The table lists the band gap and elastic constant C13 of 13 crystals of three elements, all calculated with PBE in ABINIT.

```
crystal,structure,band gap (eV),C13 (GPa)
Ag2ClF,P4/mmm,0.34,40
K5AuSb2,R-3m,0.84,5
NaLiS2,P6_3/mmc,0.88,13
Zn3Te2S,I-4m2,0.96,39
Li2PdH4,I4/mmm,1.32,7
Al4AsP3,R3m,1.35,39
Al4AsP3,P-4m2,1.42,58
BaMgS2,R-3m,1.99,36
K2IBr,P4/mmm,3.12,3
ZnBeS2,P-4m2,3.17,50
Na3I2Cl,P-3m1,3.27,12
Al5GaN6,P31m,3.63,93
Cs2IBr,P4/mmm,3.66,5
```

There is no clear pattern between elastic constant C13 and band gap across these crystals. Al5GaN6 has the highest elastic constant C13 in the table, 93 GPa, while K2IBr has the lowest, 3 GPa. With PBE, calculated band gaps tend to come out smaller than the measured values.